Calculated effective hole mass and mean nearest-neighbour distance of crystals of space group I-4m2

Below are 12 crystals of space group I-4m2 with their effective hole mass and mean nearest-neighbour distance, each calculated with PBE using VASP 6.6.1.

```json
[
  {"crystal": "AlGa4As5", "hole mass (mₑ)": 0.1, "mean nearest-neighbour distance (Å)": 2.4872},
  {"crystal": "Al2GaSb3", "hole mass (mₑ)": 0.1, "mean nearest-neighbour distance (Å)": 2.6956},
  {"crystal": "Ga5AsP4", "hole mass (mₑ)": 0.2, "mean nearest-neighbour distance (Å)": 2.3978},
  {"crystal": "Al5As4P", "hole mass (mₑ)": 0.3, "mean nearest-neighbour distance (Å)": 2.4562},
  {"crystal": "Al3As2P", "hole mass (mₑ)": 0.3, "mean nearest-neighbour distance (Å)": 2.4389},
  {"crystal": "Sc2InBN4", "hole mass (mₑ)": 0.5, "mean nearest-neighbour distance (Å)": 1.8648},
  {"crystal": "MgZn4O5", "hole mass (mₑ)": 0.6, "mean nearest-neighbour distance (Å)": 1.9987},
  {"crystal": "Sc2GaInN4", "hole mass (mₑ)": 0.8, "mean nearest-neighbour distance (Å)": 2.1847},
  {"crystal": "Na5SrCaP3", "hole mass (mₑ)": 0.8, "mean nearest-neighbour distance (Å)": 3.0301},
  {"crystal": "LuNbGe2O8", "hole mass (mₑ)": 1.4, "mean nearest-neighbour distance (Å)": 1.8332},
  {"crystal": "HfSi2PbO8", "hole mass (mₑ)": 2.5, "mean nearest-neighbour distance (Å)": 1.7373},
  {"crystal": "Ca2CrWO8", "hole mass (mₑ)": 7.0, "mean nearest-neighbour distance (Å)": 1.8412}
]
```

The mean nearest-neighbour distance spans from 1.7373 Å for HfSi2PbO8 to 3.0301 Å for Na5SrCaP3. In general, crystals with a larger effective hole mass have a smaller mean nearest-neighbour distance, although the relation is only approximate. One exception is Na5SrCaP3, with an effective hole mass of 0.8 mₑ and a mean nearest-neighbour distance of 3.0301 Å, compared with Ga5AsP4, with an effective hole mass of 0.2 mₑ and a mean nearest-neighbour distance of 2.3978 Å. Its effective hole mass is larger, but its mean nearest-neighbour distance is larger.